Here we collect the density, formation energy and volume per atom of 10 crystals of space group Cm. The values come from calculations with SevenNet-l3i5, run in SevenNet. Unlike the other columns, the mean atomic mass is not computed. It is fixed by the formula.

| crystal | density (g/cm³) | formation energy (eV/atom) | mean atomic mass (u) | volume per atom (Å³) |
|---|---|---|---|---|
| ZnCd5Te3Se3 | 5.400 | -0.5346 | 103.93 | 31.96 |
| Ga4In4As3P5 | 4.706 | -0.3027 | 69.86 | 24.65 |
| Sc2GaInS6 | 3.474 | -1.1903 | 46.68 | 22.31 |
| Ba2Sr2CaO5 | 5.035 | -2.6207 | 57.00 | 18.80 |
| NbVW2 | 13.318 | -0.0515 | 127.88 | 15.94 |
| ZrHfTi2Si8 | 5.296 | -0.6109 | 49.18 | 15.42 |
| TaNbO5 | 5.827 | -2.6853 | 50.55 | 14.41 |
| SnSiO3 | 4.708 | -1.9456 | 38.96 | 13.74 |
| ZrHfSi2O8 | 5.241 | -2.9185 | 37.82 | 11.98 |
| Ga2SiGeO7 | 4.650 | -1.9881 | 32.01 | 11.43 |

In most cases, a higher mean atomic mass comes with a larger volume per atom. An exception is NbVW2. Its mean atomic mass of 127.88 u is higher than the 69.86 u of Ga4In4As3P5. Its volume per atom of 15.94 Å³ is smaller than the 24.65 Å³ of Ga4In4As3P5.